## Effective electron mass and band gap of crystals of space group Cm

The table lists effective electron mass and band gap for 14 crystals of space group Cm, calculated with LAK in VASP 6.6.1. The geometries are those obtained from an earlier relaxation with r2SCAN. The mean atomic mass is not a calculated result. It follows directly from the chemical formula.

```json
[
  {"crystal": "AlGa2BSb4", "electron mass (mₑ)": 0.22, "mean atomic mass (u)": 83.0, "band gap (eV)": 0.3},
  {"crystal": "Al2InBAs4", "electron mass (mₑ)": 0.21, "mean atomic mass (u)": 59.9, "band gap (eV)": 0.5},
  {"crystal": "Si5Ge6Sn", "electron mass (mₑ)": 0.29, "mean atomic mass (u)": 57.9, "band gap (eV)": 0.8},
  {"crystal": "Hg2PbTe2Se", "electron mass (mₑ)": 0.19, "mean atomic mass (u)": 157.1, "band gap (eV)": 0.8},
  {"crystal": "CdHgPbTe2Se", "electron mass (mₑ)": 0.27, "mean atomic mass (u)": 142.4, "band gap (eV)": 1.0},
  {"crystal": "Al2InBP4", "electron mass (mₑ)": 0.38, "mean atomic mass (u)": 37.9, "band gap (eV)": 1.0},
  {"crystal": "AlGa2BAs4", "electron mass (mₑ)": 0.29, "mean atomic mass (u)": 59.6, "band gap (eV)": 1.0},
  {"crystal": "Cd4TeS3", "electron mass (mₑ)": 0.16, "mean atomic mass (u)": 84.2, "band gap (eV)": 1.1},
  {"crystal": "Cd4TeSe3", "electron mass (mₑ)": 0.12, "mean atomic mass (u)": 101.8, "band gap (eV)": 1.1},
  {"crystal": "AlGa2BP4", "electron mass (mₑ)": 0.43, "mean atomic mass (u)": 37.6, "band gap (eV)": 1.5},
  {"crystal": "ZnCd5Se5S", "electron mass (mₑ)": 0.13, "mean atomic mass (u)": 87.9, "band gap (eV)": 1.5},
  {"crystal": "MgCd4HgS6", "electron mass (mₑ)": 0.19, "mean atomic mass (u)": 72.2, "band gap (eV)": 1.8},
  {"crystal": "InAlN2", "electron mass (mₑ)": 0.22, "mean atomic mass (u)": 42.5, "band gap (eV)": 1.9},
  {"crystal": "GaAlN2", "electron mass (mₑ)": 0.27, "mean atomic mass (u)": 31.2, "band gap (eV)": 3.9}
]
```

Crystals with a higher mean atomic mass mostly have a smaller effective electron mass. CdHgPbTe2Se and MgCd4HgS6 deviate from this tendency. CdHgPbTe2Se has the higher mean atomic mass of the two (142.4 u against 72.2 u), yet its effective electron mass is larger than that of MgCd4HgS6 (0.27 mₑ against 0.19 mₑ).